For 8 crystals that contain platinum I calculated formation energy and maximum atomic spin moment with PBE. The runs were done in SIESTA 5.4.2, and the results are in the table.

| crystal | structure | formation energy (eV/atom) | max. spin moment of an atom (μB) |
|---|---|---|---|
| CoCu2Pt | P4mm | 0.00 | 1.8 |
| Fe4CoNi2Pt | P4mm | −0.03 | 2.9 |
| FeCoNi9Pt | P3m1 | −0.04 | 2.9 |
| Mn2CoNi12Pt | I4/mmm | −0.06 | 3.4 |
| Fe2Ni5Pt | Pmmm | −0.13 | 3.0 |
| MnFeNi5Pt | Immm | −0.16 | 3.5 |
| Mn3Ni8Pt | P4/mmm | −0.17 | 3.5 |
| Fe3Pt2 | P4/mmm | −0.19 | 3.1 |

The 3 crystals that contain manganese have a mean maximum atomic spin moment of 3.5 μB, the rest a mean of 2.7 μB. As maximum atomic spin moment goes up, formation energy mostly goes down: entries with a larger maximum atomic spin moment usually show a lower formation energy. MnFeNi5Pt and Fe3Pt2 do not fit the tendency. The maximum atomic spin moment of MnFeNi5Pt is larger (3.5 μB against 3.1 μB), while its formation energy is higher (−0.16 eV/atom against −0.19 eV/atom).